Calculated distance to the site's neighbours and change in volume per atom for point defects in crystals that contain indium

Calculated distance to the site's neighbours and change in volume per atom for 13 point defects in crystals that contain indium are tabulated here. Method: PET-MAD-S 1.6, program: UPET 0.3.1.

```
crystal	crystal structure	defect	mean distance to neighbours (Å)	change in volume (%)
GaInSb2	R3m	25% Te	2.95	3.8
InBAsN	P3m1	11.1% S	1.92	2.8
GaIn2P3	P3m1	16.7% Ge	2.65	1.6
InP	rock salt	Pb-doped, cell of 32 atoms	2.82	1.0
InBiO3	R3c	Tl-doped, cell of 40 atoms	2.27	0.8
AlInAs2	R3m	Se-doped, cell of 32 atoms	2.67	0.8
Sc2AlIn2N5	Imm2	10% O	2.32	0.6
ZnIn2Se4	I-4	Al-doped, +0.75% biaxial strain in the (001) plane, cell of 35 atoms	2.42	0.5
In3AgP2Se2	P-4m2	Si-doped, cell of 32 atoms	2.54	0.4
InCuSe2	I-42d	Na-doped, cell of 32 atoms	2.72	0.3
Ga6In2Sb3As5	P3m1	Sn-doped, cell of 48 atoms	2.70	-0.2
GaIn3Sb4	Cm	6.25% S	2.66	-1.4
Ga4InAs5	R3m	Be-doped, cell of 30 atoms	2.30	-2.1
```

The distance to the site's neighbours is largest for GaInSb2 with 25% Te and smallest for InBAsN with 11.1% S, at 2.95 Å and 1.92 Å. This table shows no consistent relation between the distance to the site's neighbours and the change in volume per atom.